Single layers and their calculated effective electron mass, electron affinity and ionisation energy

For this numerical experiment the effective electron mass, electron affinity and ionisation energy of 6 single layers were calculated with PW91, using GPAW, and the results are collected in the following table.

| crystal | electron mass (mₑ) | electron affinity (eV) | ionisation energy (eV) |
|---|---|---|---|
| SnS2 | 0.39 | 5.3 | 6.87 |
| HfS2 | 0.44 | 5.2 | 6.47 |
| BiSBr | 0.16 | 5.1 | 6.82 |
| GaSBr | 0.76 | 5.0 | 6.48 |
| GaSe | 0.15 | 4.1 | 5.87 |
| GaTe | 0.29 | 3.9 | 5.36 |

The ionisation energy spans a range from 5.36 eV for GaTe up to 6.87 eV for SnS2. As a rule, though not without exceptions, the crystals with a higher ionisation energy are also those with a larger electron affinity. An exception to the trend appears when BiSBr is compared with HfS2. The ionisation energy of BiSBr, 6.82 eV, is higher than that of HfS2, 6.47 eV, and still its electron affinity is smaller, 5.1 eV against 5.2 eV. The mean ionisation energy amounts to 5.90 eV among the 3 crystals that contain gallium and to 6.72 eV among the remaining ones.